The table below lists the minimum optical phonon frequency and elastic constant C12 of 13 crystals that contain tellurium, calculated with MACE-MPA-0 in MACE.

| crystal | structure | min. optical phonon at Γ (cm⁻¹) | C12 (GPa) |
|---|---|---|---|
| SrZrTeO2 | P4/mmm | −210 | 98.30 |
| W2TeO9 | P-3m1 | 73 | 82.76 |
| Ca4Te3Se | P-4m2 | 24 | 62.23 |
| Zn8TeSe3S4 | P3m1 | 24 | 44.14 |
| Mg5TeS4 | R-3m | 60 | 40.58 |
| Mn3CdTe4 | P-3m1 | 38 | 36.95 |
| Mg3Te2S | P-3m1 | 57 | 34.03 |
| CdPbTe2 | R-3m | 35 | 34.01 |
| Zn5PbTe5Se | P3m1 | 11 | 30.62 |
| Y2TeO6 | R-3 | 120 | 28.57 |
| Ca2GaCuTe4 | I-42m | 38 | 25.90 |
| Ba3Zr2Te7 | I4/mmm | −39 | 23.04 |
| ZrWTe8 | P422 | 64 | 22.92 |

Of all crystals in the table, Y2TeO6 has the highest minimum optical phonon frequency (120 cm⁻¹), and SrZrTeO2 has the lowest minimum optical phonon frequency (−210 cm⁻¹). The elastic constant C12 does not follow the minimum optical phonon frequency in any clear way here. The 3 crystals that contain zirconium have a mean minimum optical phonon frequency of −62 cm⁻¹, the others one of 48 cm⁻¹.

The table writes imaginary phonon frequencies as negative numbers. Any such entry tells us that this form of the structure is not stable.